This table covers 8 films that contain germanium. It shows the ionisation energy, electron affinity and band gap of each. The values were computed with PBEsol, using the unnamed code.

| crystal | crystal structure | film | ionisation energy (eV) | electron affinity (eV) | band gap (eV) |
|---|---|---|---|---|---|
| TiGeO4(100) | Cmmm | 6.4 Å | 7.81 | 5.180 | 2.626 |
| GeSn(11-20) | P3m1 | 6.5 Å, H-capped | 4.63 | 3.821 | 0.812 |
| GeO2(101) | rutile | 12.1 Å | 7.31 | 5.615 | 1.695 |
| Ag2HgGeSe4(100) | I-42m | 11.8 Å | 5.87 | 5.093 | 0.777 |
| GeSn4Te5(110) | I4 | 13.9 Å | 4.35 | 3.724 | 0.628 |
| SiGe2Sn(11-20) | P3m1 | 4.1 Å, H-capped | 5.41 | 2.922 | 2.490 |
| Ga2GeTe(110) | I-42d | 4.2 Å | 5.02 | 3.925 | 1.093 |
| Si3Ge(11-20) | R3m | 9.7 Å, H-capped | 4.57 | 3.647 | 0.922 |

The electron affinity mostly grows with the ionisation energy. A few crystals may break this pattern. SiGe2Sn(11-20) and GeSn(11-20) go against this tendency. SiGe2Sn(11-20) has the higher ionisation energy, 5.41 eV against 4.63 eV. Yet its electron affinity is smaller, 2.922 eV against 3.821 eV. The largest electron affinity belongs to GeO2(101), with 5.615 eV. The smallest belongs to SiGe2Sn(11-20), with 2.922 eV.